The transverse speed of sound and shear modulus of the 11 crystals that contain tin in the following table are calculated values, obtained with PET-OMAD-S as implemented in UPET 0.3.1.

```
crystal            transverse speed of sound (km/s)  shear modulus (GPa)
GeSnPb4 (P3m1)                                 1.15                10.12
Cu2SnS3 (Cm)                                   1.86                16.75
Ag3AuSn4 (P2/m)                                1.38                17.51
MgSn2PbTe4 (Imma)                              1.85                22.77
SiSn2 (I4_1/amd)                               1.95                24.48
Si5Ge3Sn4 (Cm)                                 2.44                24.99
Sn4As3P (Pm-3m)                                2.23                33.18
Ge9Sn (R3m)                                    2.51                33.79
Si4Ge3SnC2 (Cm)                                3.67                61.00
Mg4SnN4 (P-43m)                                4.46                76.08
SiSnC2 (P-4m2)                                 4.26                99.75
```

The shear modulus ranges from 10.12 GPa for GeSnPb4 up to 99.75 GPa for SiSnC2. The transverse speed of sound and the shear modulus tend to rise together: where the transverse speed of sound is higher, the shear modulus is mostly higher too. The tendency does not hold for every pair. Cu2SnS3 has the higher transverse speed of sound (1.86 km/s against 1.38 km/s for Ag3AuSn4), yet its shear modulus of 16.75 GPa is lower than that of Ag3AuSn4, at 17.51 GPa.